**Table of band gaps for crystals of space group P4/mmm**

Here we look at 9 crystals of space group P4/mmm. The table shows their band gaps. We calculated these values with r2SCANh, using the unnamed plane-wave code. Keep in mind how the structures were prepared. They were relaxed earlier with PBE. The mean atomic mass is not a calculated result. It follows directly from the chemical formula.

| crystal | mean atomic mass (u) | band gap (eV) |
|---|---|---|
| SrCaZr2O6 | 41 | 4.707 |
| BaCaZr2O6 | 46 | 4.613 |
| CaZr2PbO6 | 53 | 3.992 |
| Ca2ZrTiO6 | 32 | 3.671 |
| Sr2ZrTiO6 | 41 | 3.595 |
| Ba2ZrTiO6 | 51 | 3.447 |
| ZrTiPb2O6 | 65 | 3.395 |
| SrCaTi2O6 | 32 | 3.032 |
| BaCaTi2O6 | 37 | 2.979 |

The band gap is largest for SrCaZr2O6. Its value is 4.707 eV. The band gap is smallest for BaCaTi2O6. Its value is 2.979 eV. The mean atomic mass does not rise or fall in any clear way with the band gap. For these crystals, the two seem unrelated. A similar band gap does not mean a similar mean atomic mass. Ba2ZrTiO6 has 3.447 eV and ZrTiPb2O6 has 3.395 eV. Yet their mean atomic mass values are 51 u and 65 u. Follow the band gap along Ca2ZrTiO6 3.671 eV, Sr2ZrTiO6 3.595 eV, Ba2ZrTiO6 3.447 eV. It decreases each time the changing element moves one row down its group.